## The electron affinity and band gap of films with (11-20) faces

Listed below are the electron affinity and band gap of 6 films with (11-20) faces, each of them calculated at the LDA level with SIESTA. The geometries were not relaxed anew here, but taken from an earlier relaxation with r2SCAN.

```
crystal	crystal structure	film	electron affinity (eV)	band gap (eV)
ScInN2(11-20)	R-3m	11.5 Å	3.85	0.38
CuSiAsS(11-20)	R3m	7.5 Å	4.88	0.58
Zr2HfS6(11-20)	P-3m1	7.0 Å	4.85	1.01
Ga2InB2Sb5(11-20)	R3m	4.1 Å	4.03	1.13
YH2Cl(11-20)	P6/mmm	7.6 Å	3.78	1.50
Al3GaInP5(11-20)	R3m	3.9 Å	3.74	2.12
```

Looking across the table, the band gap is mostly smaller where the electron affinity is larger, even if this does not hold for every pair of crystals. The comparison between Zr2HfS6(11-20) and ScInN2(11-20) does not fit this picture. The electron affinity of Zr2HfS6(11-20) is 4.85 eV, larger than the 3.85 eV of ScInN2(11-20), but the band gap of Zr2HfS6(11-20) is larger, at 1.01 eV compared with 0.38 eV.

The 3 crystals that contain indium have a mean electron affinity of 3.87 eV, while the remaining ones have a mean of 4.50 eV. Within this set, CuSiAsS(11-20) has the largest electron affinity, at 4.88 eV, whereas Al3GaInP5(11-20) has the smallest electron affinity, at 3.74 eV.